The table holds 13 crystals with the rock-salt structure with their band gap and refractive index, all calculated with PBEsol using VASP.

```
crystal,band gap (eV),long-wavelength refractive index
BeS,0.96,3.031
SrTe,1.55,2.496
AgCl,0.72,2.339
CaS,2.16,2.283
LiH,2.72,2.172
SrO,3.15,1.971
LiBr,4.99,1.890
KI,3.86,1.717
RbI,3.79,1.693
CsBr,4.32,1.628
NaCl,5.02,1.603
RbF,5.62,1.464
NaF,6.18,1.372
```

Crystals with a higher refractive index mostly have a smaller band gap, though not in every case. I note LiBr as an exception. Against RbI, it has the higher refractive index (1.890 against 1.693), while its band gap is larger (4.99 eV against 3.79 eV). BeS has the highest refractive index in the table (3.031), and NaF has the lowest refractive index (1.372).